Data for crystals of space group Cm: calculated shear modulus, mean nearest-neighbour distance and Poisson's ratio

We calculated the shear modulus, mean nearest-neighbour distance and Poisson's ratio of 13 crystals of space group Cm with PET-MAD-S 1.6. The calculations were run in UPET 0.3.1, and the results are collected in the table below.

```
crystal       shear modulus (GPa)  mean nearest-neighbour distance (Å)  Poisson's ratio
ZrHfSi2C4                   60.15                                 1.95            0.346
TiRuCN                     105.46                                 2.02            0.296
AlGaS3                      36.87                                 2.29            0.294
Ir3Te2Se4                   49.84                                 2.52            0.277
Al3Ga2InP2N4                70.89                                 2.02            0.274
ZnAl3Ga4                    36.48                                 2.50            0.270
Zr4HfNbN6                  119.45                                 2.25            0.267
AlInBSb3                    33.50                                 2.45            0.260
Al6SbAs3P2                  39.42                                 2.43            0.257
Zr3NbMo2N6                 150.90                                 2.21            0.251
Si9Ge                       54.36                                 2.36            0.238
Si5GePbC5                  105.81                                 1.96            0.220
Ga4Te2SeS3                  20.96                                 2.37            0.210
```

Of the crystals listed, ZrHfSi2C4 has the highest Poisson's ratio, at 0.346, and Ga4Te2SeS3 has the lowest Poisson's ratio, at 0.210. Knowing the mean nearest-neighbour distance of a crystal here tells one little about its Poisson's ratio. ZrHfSi2C4 and Si5GePbC5 have nearly the same mean nearest-neighbour distance (1.95 Å and 1.96 Å), but clearly different Poisson's ratios: 0.346 and 0.220.